### Results for crystals of space group Pm-3m that contain nitrogen, lattice parameter a, density of states near the Fermi level, formation energy and density

This log entry collects the lattice parameter a, density of states near the Fermi level, formation energy and density of 6 crystals of space group Pm-3m that contain nitrogen, calculated at the WC level in GPAW.

| crystal | a (Å) | DOS within 0.2 eV of the Fermi level (states/eV per atom) | formation energy (eV/atom) | density (g/cm³) |
|---|---|---|---|---|
| GaCd3N | 4.5455 | 0.591 | 0.4954 | 7.443 |
| GaCo3N | 3.7140 | 0.665 | -0.2134 | 8.445 |
| GaFe3N | 3.7034 | 1.066 | -0.2265 | 8.215 |
| Cr3GaN | 3.7893 | 1.010 | -0.3334 | 7.316 |
| Lu3InN | 4.6233 | 0.365 | -1.0686 | 10.985 |
| Sc3InN | 4.4146 | 0.462 | -1.2431 | 5.090 |

The largest lattice parameter a in the table belongs to Lu3InN (4.6233 Å), the smallest lattice parameter a to GaFe3N (3.7034 Å). There is a general tendency for a higher density of states near the Fermi level to come with a smaller lattice parameter a. An exception is GaCd3N against Sc3InN. Its density of states near the Fermi level is higher (0.591 states/eV per atom against 0.462 states/eV per atom), yet its lattice parameter a is larger (4.5455 Å against 4.4146 Å).